Table of densities of states near the Fermi level for crystals of space group P2/m that contain sulfur

The table lists densities of states near the Fermi level for 6 crystals of space group P2/m that contain sulfur, calculated with r2SCAN in GPAW. Mean atomic masses are obtained from the formulas, not from the calculations.

```
crystal    mean atomic mass (u)  DOS within 0.2 eV of the Fermi level (states/eV per atom)
Ta2S5                     74.60                                                       0.50
CoAsS                     55.30                                                       0.46
TiPdTe2S2                 78.93                                                       0.41
ZrPdTe2S2                 86.16                                                       0.24
HfPdTe2S2                100.70                                                       0.23
PdSnTe2S2                 90.74                                                       0.19
```

Of all entries, Ta2S5 has the highest density of states near the Fermi level, 0.50 states/eV per atom, and PdSnTe2S2 the lowest, 0.19 states/eV per atom. On the whole, density of states near the Fermi level decreases as mean atomic mass increases. Entries with a higher mean atomic mass mostly show a lower density of states near the Fermi level. The tendency does not hold for Ta2S5 compared with CoAsS. Although the mean atomic mass of Ta2S5 is higher (74.60 u against 55.30 u), its density of states near the Fermi level, 0.50 states/eV per atom, is higher than the 0.46 states/eV per atom of CoAsS. Series with one element varied down a group: TiPdTe2S2 0.41 states/eV per atom, ZrPdTe2S2 0.24 states/eV per atom, HfPdTe2S2 0.23 states/eV per atom. The density of states near the Fermi level decreases at each step.